Formation energy, maximum zone-centre phonon frequency without LO shift and mean nearest-neighbour distance of crystals of four elements

This table collects calculated formation energy, maximum zone-centre phonon frequency without LO shift and mean nearest-neighbour distance for 9 crystals of four elements, obtained with LDA in CP2K.

| crystal | structure | formation energy (eV/atom) | max. phonon at Γ, no LO shift (cm⁻¹) | mean nearest-neighbour distance (Å) |
|---|---|---|---|---|
| AlGa2As2N | P3m1 | -0.3496 | 566.71 | 2.184 |
| Al2BAs2P | I-4m2 | -0.2289 | 603.19 | 2.239 |
| Al3GaBiAs3 | R3m | -0.2804 | 370.15 | 2.468 |
| TiSnSeS3 | P3m1 | -0.9061 | 368.50 | 2.489 |
| Ca2Si2Te3S3 | C2/m | -0.8545 | 479.88 | 2.508 |
| Cu2HgGeTe4 | I-42m | -0.0754 | 221.94 | 2.579 |
| AlGaIn2Sb4 | P-4m2 | -0.1279 | 320.08 | 2.685 |
| HgSnTeSe | Pm | -0.2110 | 122.90 | 2.843 |
| Sn4TeSe2S | Pmmm | -0.3561 | 168.70 | 2.914 |

The maximum zone-centre phonon frequency without LO shift ranges from 122.90 cm⁻¹ for HgSnTeSe to 603.19 cm⁻¹ for Al2BAs2P. The maximum zone-centre phonon frequency without LO shift tends to fall as the mean nearest-neighbour distance rises across the table. Al2BAs2P has a larger mean nearest-neighbour distance than AlGa2As2N, 2.239 Å against 2.184 Å. Its maximum zone-centre phonon frequency without LO shift is nevertheless higher, 603.19 cm⁻¹ against 566.71 cm⁻¹. The 3 crystals that contain arsenic have a mean maximum zone-centre phonon frequency without LO shift of 513.35 cm⁻¹. The others have a mean maximum zone-centre phonon frequency without LO shift of 280.33 cm⁻¹.